## Maximum atomic spin moment and maximum gap near the Fermi level of point defects in crystals that contain oxygen

Below, maximum atomic spin moment and maximum gap near the Fermi level for 9 point defects in crystals that contain oxygen. All of it was calculated in SIESTA at the AM05 level. We used structures already relaxed with PBE and did not relax them again.

```
crystal,crystal structure,defect,max. spin moment of an atom (μB),max. gap near the Fermi level (eV)
SiO2,P4_12_12,"Si vacancy, cell of 23 atoms",0.91,4.5
Si2GeO6,C2,4.17% N,0.74,3.1
HfO2,P4_2/nmc,"Hf vacancy, cell of 23 atoms",0.66,3.5
Al2SiO5,P-1,"Al vacancy (site 3 of 4), cell of 31 atoms",0.50,4.9
AlGaIn2O6,R3,"Ga vacancy, cell of 39 atoms",0.41,1.8
In2O3,Ia-3,"In vacancy (site 2 of 2), cell of 39 atoms",0.33,1.0
Zn2SiO4,I-42d,"Zn vacancy, cell of 27 atoms",0.24,2.9
NaCoO2,P6_3/mmc,"Zn-doped, cell of 32 atoms",0.24,0.5
Al2O3,R3m,"Al interstitial, cell of 36 atoms",0.16,1.6
```

- Looking at maximum atomic spin moment, the range runs from 0.16 μB for the Al interstitial in Al2O3 up to 0.91 μB for the Si vacancy in SiO2.
- A larger maximum gap near the Fermi level usually comes with a larger maximum atomic spin moment here, with some exceptions.
- The Al vacancy in Al2SiO5 breaks this: its maximum gap near the Fermi level is larger than that of Si2GeO6 with 4.17% N, 4.9 eV against 3.1 eV, yet its maximum atomic spin moment is smaller, 0.50 μB against 0.74 μB.
- For the 4 crystals that contain silicon, the mean maximum atomic spin moment comes to 0.60 μB. The others average 0.36 μB.